**The distance to the site's neighbours, density of states near the Fermi level and change in volume per atom of point defects in crystals that contain selenium**

The table below lists the calculated distance to the site's neighbours, density of states near the Fermi level and change in volume per atom of 7 point defects in crystals that contain selenium, obtained with HSE06 in the unnamed plane-wave code.

| crystal | crystal structure | defect | mean distance to neighbours (Å) | DOS within 0.4 eV of the Fermi level (states/eV per atom) | change in volume (%) |
|---|---|---|---|---|---|
| Ti5Se4 | I4/m | Br-doped, cell of 27 atoms | 2.656 | 0.512 | 0.0 |
| Cu3BiSe4 | I-42m | Zr-doped, cell of 32 atoms | 2.555 | 0.319 | -0.9 |
| Sn5Se7 | C2/m | 20% Bi | 2.821 | 0.252 | -0.3 |
| Cu2GeSe2S | Imm2 | Sb-doped, cell of 30 atoms | 2.641 | 0.227 | 2.0 |
| Cu2GeSe3 | Imm2 | Al-doped, cell of 30 atoms | 2.416 | 0.157 | -0.4 |
| Cu3AsSe4 | I-42m | Mo-doped, cell of 32 atoms | 2.353 | 0.141 | 0.3 |
| BeCu2GeSe4 | I-42m | Sb-doped, cell of 32 atoms | 2.524 | 0.061 | 1.4 |

The density of states near the Fermi level and the distance to the site's neighbours tend to rise together, with a higher density of states near the Fermi level generally accompanied by a larger distance to the site's neighbours. Br-doped Ti5Se4 does not fit this tendency: its density of states near the Fermi level is higher than that of Sn5Se7 with 20% Bi (0.512 states/eV per atom against 0.252 states/eV per atom), yet its distance to the site's neighbours is smaller (2.656 Å against 2.821 Å). Among these crystals, Br-doped Ti5Se4 has the highest density of states near the Fermi level at 0.512 states/eV per atom, while Sb-doped BeCu2GeSe4 has the lowest at 0.061 states/eV per atom.